Here we look at 11 films with (010) faces. Their density of states near the Fermi level and work function were calculated in SIESTA with LDA, and the table below shows the results. The crystal structures used here had been relaxed beforehand with PBEsol.

| crystal | crystal structure | film | DOS within 0.2 eV of the Fermi level (states/eV per atom) | work function (eV) |
|---|---|---|---|---|
| Zr3CN2(010) | Immm | 9.2 Å | 0.24 | 2.67 |
| CuAuTe(010) | Cmcm | 4.4 Å | 0.24 | 4.07 |
| BaSrCuO3(010) | Imm2 | 6.0 Å | 0.36 | 3.05 |
| MgAl4(010) | P-1 | 18.8 Å | 0.40 | 4.03 |
| Al2SbAs(010) | Cm | 13.2 Å | 0.43 | 4.27 |
| NiPdSi2(010) | Pmc2_1 | 11.7 Å | 0.47 | 4.48 |
| Ga(010) | Cmce | 11.5 Å | 0.56 | 4.62 |
| CoNiSi2(010) | Pmc2_1 | 5.8 Å | 0.74 | 4.25 |
| TiIrSi(010) | Pnma | 5.8 Å | 0.82 | 4.53 |
| WMo(010) | Imma | 4.4 Å | 0.98 | 4.46 |
| TiNi2Pt2Mo(010) | Cm | 6.8 Å | 1.09 | 4.43 |

In work function, NiPdSi2(010) and TiNi2Pt2Mo(010) hardly differ (4.48 eV against 4.43 eV). In density of states near the Fermi level, however, they do: 0.47 states/eV per atom for NiPdSi2(010), 1.09 states/eV per atom for TiNi2Pt2Mo(010). There is a general tendency in the table for the density of states near the Fermi level to increase as the work function increases. Contrary to this tendency, Ga(010) has a larger work function than TiNi2Pt2Mo(010) (4.62 eV against 4.43 eV), while its density of states near the Fermi level is lower (0.56 states/eV per atom against 1.09 states/eV per atom). The 3 crystals that contain nickel have a mean density of states near the Fermi level of 0.77 states/eV per atom, while the others average 0.50 states/eV per atom.